## Maximum zone-centre phonon frequency without LO shift, volume per atom and transverse speed of sound in crystals that contain carbon

I calculated the maximum zone-centre phonon frequency without LO shift, volume per atom and transverse speed of sound of 6 crystals that contain carbon with LAK in VASP, and the table below lists the results.

| crystal | max. phonon at Γ, no LO shift (cm⁻¹) | volume per atom (Å³) | transverse speed of sound (km/s) |
|---|---|---|---|
| SnC7 (P-43m) | 1196.3 | 8.29 | 6.245 |
| SiC (zinc blende) | 796.9 | 10.41 | 8.117 |
| HfSiC2 (P-4m2) | 771.4 | 13.26 | 2.900 |
| SnC (zinc blende) | 564.2 | 16.58 | 3.817 |
| TiC (rock salt) | 548.1 | 10.38 | 6.398 |
| TaC (rock salt) | 530.2 | 11.34 | 4.015 |

Of all entries, SiC comes out with the highest transverse speed of sound (8.117 km/s), while HfSiC2 has the lowest (2.900 km/s). Crystals with a larger volume per atom mostly have a lower transverse speed of sound, though not without exceptions. SiC does not fit this: its volume per atom is larger than that of SnC7 (10.41 Å³ against 8.29 Å³), yet its transverse speed of sound is higher (8.117 km/s against 6.245 km/s).